# Reading a table of effective hole mass and mean nearest-neighbour distance for sheets that contain tellurium

Here we look at 18 sheets that contain tellurium. For each one, the effective hole mass and mean nearest-neighbour distance were computed with r2SCAN, using VASP 6.6.1, and the results are collected in the table.

\begin{tabular}{lrr}
\hline
crystal & hole mass (mₑ) & mean nearest-neighbour distance (Å) \\
\hline
MoTeS & 3.58 & 2.525 \\
Ga8Te3Se5 & 2.24 & 2.484 \\
Pt4Te4Se3S & 0.99 & 2.558 \\
Mo4Te3Se4S & 0.64 & 2.539 \\
In2Si2TeS5 & 0.57 & 2.278 \\
InBi2SbTe6 & 0.52 & 3.019 \\
Bi2Sb2Te4SeS & 0.48 & 2.924 \\
Pb2TeS & 0.43 & 2.800 \\
AlGa2In3Te2Se4 & 0.28 & 2.547 \\
In4TeSe2S & 0.28 & 2.635 \\
Hg6TeSe2S3 & 0.27 & 2.550 \\
Al4TeSe2S & 0.26 & 2.431 \\
Al4TeSeS2 & 0.26 & 2.378 \\
GeSb2Te4 & 0.25 & 2.990 \\
Ga4TeSe2S & 0.23 & 2.444 \\
Hf4TeSe3S4 & 0.21 & 2.599 \\
ZnSnTe2 & 0.20 & 2.720 \\
GeTe & 0.15 & 2.717 \\
\hline
\end{tabular}

Knowing the mean nearest-neighbour distance of a crystal in this table tells you little about its effective hole mass. Scanning the effective hole mass column, you will find the largest value for MoTeS, at 3.58 mₑ, and the smallest for GeTe, at 0.15 mₑ.